## Table of electron affinity and ionisation energy for films that contain oxygen

This table gives electron affinity and ionisation energy for 11 films that contain oxygen. They were computed in GPAW at the HSE06@PBE level. Geometries were taken from a prior relaxation with PBE.

| crystal | crystal structure | film | electron affinity (eV) | ionisation energy (eV) |
|---|---|---|---|---|
| ZrO2(010) | P2_1/c | 13.1 Å | 1.34 | 4.84 |
| Al2CO(11-20) | P-6m2 | 5.2 Å | 2.77 | 5.40 |
| MgZnO2(11-20) | P-6m2 | 3.5 Å | 3.18 | 6.28 |
| GaInO3(100) | C2/m | 6.5 Å | 4.68 | 8.07 |
| CsLiTeO4(100) | I-4 | 15.1 Å | 3.71 | 8.12 |
| Al2O3(11-20) | R-3c | 9.6 Å | 3.32 | 8.30 |
| SiO2(001) | P4_2/mnm | 4.0 Å | 4.60 | 8.42 |
| GeSnO4(001) | P2_1/c | 7.5 Å | 6.60 | 8.74 |
| HfGeO4(100) | Cmmm | 9.8 Å | 6.76 | 8.95 |
| CdSO4(100) | Pmn2_1 | 16.4 Å | 4.38 | 9.00 |
| SnSiO4(110) | I4_1/amd | 11.6 Å | 5.86 | 9.26 |

Across the table, the electron affinity tends to be larger in crystals whose ionisation energy is higher. The tendency does not hold for Al2O3(11-20) and GaInO3(100). Although the ionisation energy of Al2O3(11-20), 8.30 eV, is higher than that of GaInO3(100), 8.07 eV, its electron affinity of 3.32 eV is smaller than the 4.68 eV of GaInO3(100). CdSO4(100) and GeSnO4(001) also break the tendency: CdSO4(100) has the higher ionisation energy (9.00 eV against 8.74 eV), yet its electron affinity is smaller (4.38 eV against 6.60 eV). The ionisation energy is highest for SnSiO4(110) (9.26 eV) and lowest for ZrO2(010) (4.84 eV). The ionisation energy hardly differs between HfGeO4(100) (8.95 eV) and CdSO4(100) (9.00 eV), while the electron affinity does: 6.76 eV against 4.38 eV.